Below are 9 crystals that contain barium with their volume per atom, density, formation energy and band gap, all computed at the PBE level using VASP 6.6.1.

```
crystal	structure	volume per atom (Å³)	density (g/cm³)	formation energy (eV/atom)	band gap (eV)
Ba2SrHf3O9	P4/mmm	14.6	7.9	-3.3790	3.59
BaSrRu2O6	Amm2	12.9	6.7	-1.7067	0.00
BaSr2Ru3O9	P4/mmm	12.7	6.6	-1.7677	0.00
Ba4PdO6	R-3c	17.8	6.4	-2.1231	1.25
Ba2NbFeO6	Pmm2	13.9	6.2	-2.4982	0.00
BaSrBi	Imm2	43.5	5.5	-0.7579	0.00
BaMn2O3	Cmmm	16.0	5.1	-1.7791	0.00
BaSrAl8	Cmmm	23.1	3.2	-0.2339	0.00
K2BaSi4	Ima2	31.0	2.5	-0.1632	1.14
```

The largest volume per atom in the table belongs to BaSrBi (43.5 Å³), the smallest to BaSr2Ru3O9 (12.7 Å³). Crystals with a larger volume per atom tend to have a lower density.

Ba2SrHf3O9 runs against this trend: its volume per atom is larger than that of BaSr2Ru3O9 (14.6 Å³ against 12.7 Å³), yet its density, at 7.9 g/cm³, is higher than the 6.6 g/cm³ of BaSr2Ru3O9. Ba2SrHf3O9 is the denser of the two even though it has the larger volume per atom. The reason is that its atoms are heavier on average, 69 u against 51 u for BaSr2Ru3O9. Mean volume per atom: 14.7 Å³ for the 6 crystals that contain oxygen, 32.5 Å³ for the others. Whether every one of these crystals can actually be made is not settled by such calculations. Some of them exist only on paper.